# Calculated volume per atom and density of crystals of space group Cmcm

The table below lists the volume per atom and density of 15 crystals of space group Cmcm, calculated with PBEsol in VASP. The mean atomic mass is not a result of the calculations. It follows directly from the formula.

| crystal | mean atomic mass (u) | volume per atom (Å³) | density (g/cm³) |
|---|---|---|---|
| NaAlF4 | 21.0 | 12.0 | 2.9 |
| NiO | 37.3 | 8.8 | 7.0 |
| Ti3TaZn2Si2 | 63.9 | 14.6 | 7.3 |
| InAg2 | 110.2 | 18.3 | 10.0 |
| TeSe | 103.3 | 26.2 | 6.5 |
| WS3 | 70.0 | 25.7 | 4.5 |
| LiTi2N3 | 24.1 | 11.0 | 3.7 |
| Rb2AgSb | 100.1 | 36.6 | 4.5 |
| MgAu2P | 112.3 | 17.9 | 10.4 |
| LiCuO | 28.8 | 12.5 | 3.8 |
| VB | 30.9 | 8.9 | 5.8 |
| Ge3Pb | 106.3 | 27.4 | 6.4 |
| Ce | 140.1 | 23.7 | 9.8 |
| LaSn4 | 122.8 | 26.9 | 7.6 |
| NaMgVO4 | 23.2 | 11.9 | 3.2 |

Crystals with a higher mean atomic mass tend to have a higher density as well, although the trend is not strict. Compare Rb2AgSb with NiO. The mean atomic mass is 100.1 u for Rb2AgSb and 37.3 u for NiO, so it is higher for Rb2AgSb, yet the density of Rb2AgSb, 4.5 g/cm³, is lower than the 7.0 g/cm³ of NiO. The comparison is explained by the volumes per atom. Those of Rb2AgSb and NiO are 36.6 Å³ and 8.8 Å³, respectively, so the greater room taken by the atoms of Rb2AgSb gives it the lower density even though they are heavier, density being mass per atom over volume per atom. Likewise, Ge3Pb has a higher mean atomic mass than Ti3TaZn2Si2 (106.3 u compared with 63.9 u), while the density of Ge3Pb, 6.4 g/cm³, is lower than the 7.3 g/cm³ found for Ti3TaZn2Si2. The density of Ge3Pb is lower than that of Ti3TaZn2Si2 despite its heavier atoms, because those atoms take up more room: a volume per atom of 27.4 Å³ against 14.6 Å³. Density is the mean atomic mass divided by the volume per atom, and here the difference in volume outweighs the difference in mass. The density ranges from 2.9 g/cm³ for NaAlF4 to 10.4 g/cm³ for MgAu2P.